For 14 crystals of two elements we ran PET-OMat-S+D3(BJ) calculations in UPET. The table shows the resulting Young's modulus, elastic constant C44 and Debye temperature.

| crystal | Young's modulus (GPa) | C44 (GPa) | elastic Debye temperature (K) |
|---|---|---|---|
| Ge3N4 (I-43d) | 247 | 141 | 607.01 |
| MgSe (rock salt) | 113 | 43 | 399.18 |
| Li2S (antifluorite) | 87 | 38 | 612.38 |
| Cu2S (antifluorite) | 75 | 34 | 287.57 |
| ZnSe (zinc blende) | 72 | 38 | 267.78 |
| SrH2 (fluorite) | 68 | 29 | 396.59 |
| BaSe (rock salt) | 55 | 14 | 209.62 |
| ZnTe (wurtzite) | 54 | 17 | 207.83 |
| Na2S (antifluorite) | 44 | 18 | 350.55 |
| BaTe (rock salt) | 43 | 10 | 172.21 |
| CdSe (zinc blende) | 39 | 21 | 176.93 |
| CdTe (zinc blende) | 27 | 15 | 133.40 |
| K2S (antifluorite) | 23 | 8 | 224.03 |
| K2Se (antifluorite) | 18 | 6 | 167.11 |

The Debye temperature ranges from 133.40 K for CdTe up to 612.38 K for Li2S. If you compare pairs of crystals, the one with the higher Debye temperature mostly also has the higher Young's modulus. Not every pair follows this. For K2S the Debye temperature is 224.03 K and the Young's modulus is 23 GPa. For BaTe they are 172.21 K and 43 GPa. So the higher Debye temperature here comes with the lower Young's modulus. The series Li2S 612.38 K, Na2S 350.55 K, K2S 224.03 K shows a steady drop in Debye temperature as one element moves down its group. The Debye temperature of Ge3N4 (607.01 K) is very close to that of Li2S (612.38 K). Their Young's modulus, 247 GPa and 87 GPa, is clearly different. Averaged over the 3 crystals that contain tellurium, the Debye temperature is 171.15 K, compared with 336.25 K for the rest.